A table of density and volume per atom for crystals of space group P4/mmm

The density and volume per atom shown below were not measured but calculated, with PET-MAD-S 1.6 in UPET 0.3.1, for 6 crystals of space group P4/mmm. One column needs no calculation at all: the mean atomic mass comes straight from the formula of each crystal.

| crystal | density (g/cm³) | volume per atom (Å³) | mean atomic mass (u) |
|---|---|---|---|
| InPt5P | 16.8 | 15.79 | 160 |
| MgHgTe2 | 7.2 | 27.58 | 120 |
| Cs2HgGeBr6 | 4.9 | 34.61 | 102 |
| ZrHfSe4 | 6.9 | 23.52 | 98 |
| GaCuSe2 | 6.6 | 18.22 | 73 |
| ScHfN2 | 9.1 | 11.44 | 63 |

There is a clear inverse trend between the volume per atom and the density. On the whole, the crystals with a larger volume per atom show a lower density. An exception can be found in MgHgTe2 and GaCuSe2. With 27.58 Å³, MgHgTe2 has a larger volume per atom than GaCuSe2 with 18.22 Å³, yet its density (7.2 g/cm³) is higher than the density of GaCuSe2 (6.6 g/cm³).

The atoms of MgHgTe2 take up more room than those of GaCuSe2, yet MgHgTe2 is denser. The explanation lies in the mass: on average an atom of MgHgTe2 weighs 120 u, while for GaCuSe2 the figure is 73 u, and since density is mean atomic mass over volume per atom, the heavier atoms win. Reading down the column, we find that the volume per atom is largest for Cs2HgGeBr6, at 34.61 Å³, and smallest for ScHfN2, at 11.44 Å³.